Below are minimum direct gap, electron affinity and ionisation energy for 16 films with (100) faces. Every value comes from HSEsol calculations done in VASP. Before these calculations, all crystal structures had been relaxed with PBEsol.

```
crystal         crystal structure                   film  minimum direct gap (eV)  electron affinity (eV)  ionisation energy (eV)
SiO2(100)                  rutile                 14.7 Å                    6.479                     3.5                    10.0
TiO2(100)                P4_2/mnm                  4.6 Å                    4.894                     4.3                     9.2
SnO2(100)                  rutile                  7.1 Å                    3.306                     6.2                     9.1
TiGeO4(100)                Pmn2_1                  7.3 Å                    3.329                     4.0                     7.3
AlPS4(100)                    I-4                 11.1 Å                    3.117                     4.2                     7.2
HfO2(100)                       –  7 Å, O at the surface                    5.358                     1.7                     6.9
GaInS2(100)                Pmn2_1                  7.6 Å                    2.024                     4.5                     6.3
CuAgO(100)                 P4_322                  4.4 Å                    1.368                     4.9                     6.2
Al2AsP(100)                Pmn2_1                  9.9 Å                    1.469                     4.6                     6.0
GaInP2(100)                Pmn2_1                  6.0 Å                    2.178                     4.2                     6.0
In2PN(100)                      –  8 Å, P at the surface                    1.629                     4.3                     5.9
AlGaInAs3(100)               Imm2                  8.2 Å                    1.837                     3.9                     5.5
SiGe(100)                    Pmma        3.9 Å, H-capped                    2.856                     2.6                     5.5
GaIn2As3(100)               I-4m2                  8.4 Å                    1.503                     3.8                     5.3
Ga3SbAs2(100)               I-4m2                 10.3 Å                    1.254                     4.0                     5.1
Si2Sn(100)               I4_1/amd        8.2 Å, H-capped                    1.318                     3.5                     4.8
```

Of all entries, SiO2(100) comes out with the highest ionisation energy (10.0 eV) and Si2Sn(100) with the lowest ionisation energy (4.8 eV). Set side by side, ionisation energy and minimum direct gap mostly move in the same direction, a higher ionisation energy going with a larger minimum direct gap. Compared with SiGe(100), CuAgO(100) has a higher ionisation energy, 6.2 eV against 5.5 eV, and nevertheless a smaller minimum direct gap, 1.368 eV against 2.856 eV. A further pair goes against the trend as well. Compared with HfO2(100), SnO2(100) has the higher ionisation energy, 9.1 eV against 6.9 eV, but its minimum direct gap, at 3.306 eV, is smaller than the 5.358 eV of HfO2(100). Averaged over the 6 crystals that contain oxygen, the ionisation energy is 8.1 eV. The remaining crystals average 5.8 eV.